Table of lattice parameter a, density and lattice parameter b for crystals of space group P2/m that contain iodine

This table lists the lattice parameter a, density and lattice parameter b of 6 crystals of space group P2/m that contain iodine, calculated with PET-MAD-S 1.6+D3(BJ) in UPET. No calculation is needed for the mean atomic mass, since the formula fixes it.

| crystal | a (Å) | density (g/cm³) | b (Å) | mean atomic mass (u) |
|---|---|---|---|---|
| Na3Li3I2Cl4 | 6.9164 | 3.04 | 3.9847 | 40.4 |
| Ga2Te2ICl | 5.9989 | 4.83 | 4.1116 | 92.8 |
| SnPb3I8 | 7.5093 | 5.76 | 4.5597 | 146.3 |
| MgPb3I8 | 7.0081 | 5.68 | 4.4237 | 138.4 |
| MgZnI4 | 6.7640 | 5.07 | 4.0768 | 99.5 |
| CaCdI4 | 6.9372 | 4.86 | 4.3274 | 110.0 |

The lattice parameter a ranges from 5.9989 Å for Ga2Te2ICl up to 7.5093 Å for SnPb3I8. There is a general tendency here: the lattice parameter a is mostly larger where the mean atomic mass is higher. Compare Ga2Te2ICl with Na3Li3I2Cl4. Although the mean atomic mass of Ga2Te2ICl is higher (92.8 u against 40.4 u), its lattice parameter a is smaller, at 5.9989 Å against 6.9164 Å.